For 10 sheets that contain bromine, mean nearest-neighbour distance and density of states near the Fermi level were computed at the PBE level with SIESTA, as listed below.

| crystal | mean nearest-neighbour distance (Å) | DOS within 0.2 eV of the Fermi level (states/eV per atom) |
|---|---|---|
| PdBr2 | 2.67 | 2.328 |
| CuBrCl | 2.51 | 1.189 |
| FeBr2 | 2.63 | 0.989 |
| FeBrCl | 2.53 | 0.916 |
| NiSBr | 2.32 | 0.686 |
| La2C2IBr | 2.35 | 0.347 |
| LaCBr | 2.31 | 0.340 |
| Sc2C2IBr | 2.12 | 0.339 |
| Y2C2IBr | 2.23 | 0.311 |
| YCBr | 2.19 | 0.276 |

PdBr2 has the highest density of states near the Fermi level in the table, 2.328 states/eV per atom, and YCBr the lowest, 0.276 states/eV per atom. A higher density of states near the Fermi level tends to go with a larger mean nearest-neighbour distance in this set. CuBrCl and FeBr2 go against this: CuBrCl has the higher density of states near the Fermi level (1.189 states/eV per atom against 0.989 states/eV per atom), yet its mean nearest-neighbour distance is smaller, 2.51 Å against 2.63 Å.